Below are 14 point defects in crystals that contain selenium with their gap between filled and empty levels and maximum shift of a host atom, calculated with PBEsol using VASP 6.6.1.

```
crystal,crystal structure,defect,gap between filled and empty levels (eV),max. shift of a host atom (Å)
ZnBeSe2,R3m,"Be-on-Zn antisite, cell of 28 atoms",2.35,0.17
W2MoSe2S4,–,"Se-on-W antisite (next to 4 S and 2 Se), sheet, cell of 27 atoms",0.13,0.20
Mg3TeSe2,P-3m1,"Cu interstitial, cell of 55 atoms",0.00,0.20
Sn4Se3S5,Cm,"S-on-Se antisite (site 2 of 2), cell of 24 atoms",0.55,0.03
Zn2HgTe2Se,P3m1,"Hg-on-Te antisite (next to 4 Zn), cell of 24 atoms",0.19,0.15
ZnCdSe2,P-4m2,"Cd-on-Zn antisite, +3% biaxial strain in the (001) plane, cell of 32 atoms",0.69,0.16
Lu2CdSe4,spinel,"Cd-on-Lu antisite, cell of 28 atoms",0.00,0.03
Be3CdSeS3,P3m1,"Be interstitial, cell of 33 atoms",0.40,0.29
Cd4SeS3,P3m1,"S-on-Se antisite, cell of 32 atoms",0.77,0.11
Se,P3_121,"H interstitial, −1% biaxial strain in the (0001) plane, cell of 28 atoms",0.00,0.32
Te5Se7,P1,"Se vacancy (site 5 of 7), cell of 35 atoms",0.00,0.45
Al2Se3,Cc,"Se vacancy (site 1 of 3), cell of 29 atoms",1.84,0.51
Na3BiSe4,I-43m,"Se-on-Bi antisite, cell of 32 atoms",0.00,0.17
CsAuSe,Cmcm,"Cs interstitial, cell of 25 atoms",0.00,1.66
```

In this set, the maximum shift of a host atom and the gap between filled and empty levels seem to vary independently of each other.